This table collects calculated Young's modulus and effective hole mass for 10 crystals of three elements. All values come from r2SCAN calculations carried out in the unnamed code.

| crystal | Young's modulus (GPa) | hole mass (mₑ) |
|---|---|---|
| Al2AsP (F-43m) | 121.24 | 0.307 |
| ScPdSb (half-Heusler) | 131.51 | 0.265 |
| MgSiO3 (R3c) | 385.21 | 1.792 |
| FePI (Pmn2_1) | 156.39 | 0.651 |
| Mg2SnSe3 (Immm) | 86.15 | 0.219 |
| Sc2InN3 (P-3m1) | 323.07 | 0.417 |
| Tl2ICl (P4/mmm) | 16.89 | 0.346 |
| FeAsI (Pmn2_1) | 150.57 | 0.827 |
| MgZnSe2 (P3m1) | 57.15 | 0.410 |
| Sc2AlN3 (Immm) | 394.05 | 0.418 |

- The effective hole mass is largest for MgSiO3 and smallest for Mg2SnSe3, the two values being 1.792 mₑ and 0.219 mₑ.
- As a rule, though not without exceptions, the crystals whose effective hole mass is larger also have the higher Young's modulus.
- The tendency does not hold for MgZnSe2 and ScPdSb. With an effective hole mass of 0.410 mₑ, MgZnSe2 exceeds ScPdSb (0.265 mₑ), while its Young's modulus of 57.15 GPa is lower than the 131.51 GPa of ScPdSb.
- Close agreement in effective hole mass between MgZnSe2 and Sc2AlN3 (0.410 mₑ against 0.418 mₑ) is not matched in Young's modulus, where the values are 57.15 GPa and 394.05 GPa.